The formation energy, density of states near the Fermi level and mean nearest-neighbour distance of crystals of space group P-3m1

The values in the table were not taken from experiment but calculated with r2SCAN in GPAW 26.7.0: they gave the formation energy, density of states near the Fermi level and mean nearest-neighbour distance of 20 crystals of space group P-3m1.

\begin{tabular}{lrrr}
\hline
crystal & formation energy (eV/atom) & DOS within 0.2 eV of the Fermi level (states/eV per atom) & mean nearest-neighbour distance (Å) \\
\hline
Hf2Ti4CN & -0.76 & 0.740 & 2.349 \\
HfWN2 & -0.84 & 0.210 & 2.219 \\
ZrTi2C3 & -0.98 & 0.132 & 2.218 \\
TiAlWC & -0.45 & 0.310 & 2.275 \\
Lu2MgC2 & -0.18 & 0.039 & 2.442 \\
Cd3SeO2 & -0.90 & 0.114 & 2.471 \\
Ti4V2CN & -0.65 & 1.056 & 2.272 \\
Be2PbP2 & -0.18 & 0.135 & 2.396 \\
Cu2Ir & 0.06 & 0.667 & 2.555 \\
Cu2Ag & 0.13 & 0.279 & 2.575 \\
InAg3 & 0.03 & 0.286 & 2.917 \\
MgSc2C2 & -0.30 & 0.045 & 2.348 \\
Hf2NbCN2 & -1.42 & 0.293 & 2.259 \\
Al3Pt2 & -1.06 & 0.164 & 2.515 \\
Ta2NbC3 & -0.73 & 0.313 & 2.228 \\
Ti3CN2 & -1.65 & 0.379 & 2.123 \\
TiTa2C3 & -0.87 & 0.295 & 2.208 \\
Cu2Pt3 & 0.11 & 1.330 & 2.505 \\
Zn2Al3 & 0.15 & 0.366 & 2.575 \\
Be2HgP2 & -0.04 & 0.195 & 2.349 \\
\hline
\end{tabular}

Reading down the column, we found the highest formation energy for Zn2Al3 (0.15 eV/atom) and the lowest formation energy for Ti3CN2 (-1.65 eV/atom). When the crystals were compared by formation energy and by mean nearest-neighbour distance, a higher formation energy was mostly matched by a larger mean nearest-neighbour distance. One exception was TiAlWC. Its formation energy of -0.45 eV/atom was higher than the -1.06 eV/atom of Al3Pt2, but its mean nearest-neighbour distance of 2.275 Å was smaller than the 2.515 Å of Al3Pt2. Taking only the 3 crystals that contain copper, we obtained a mean formation energy of 0.10 eV/atom, compared with -0.64 eV/atom for all others.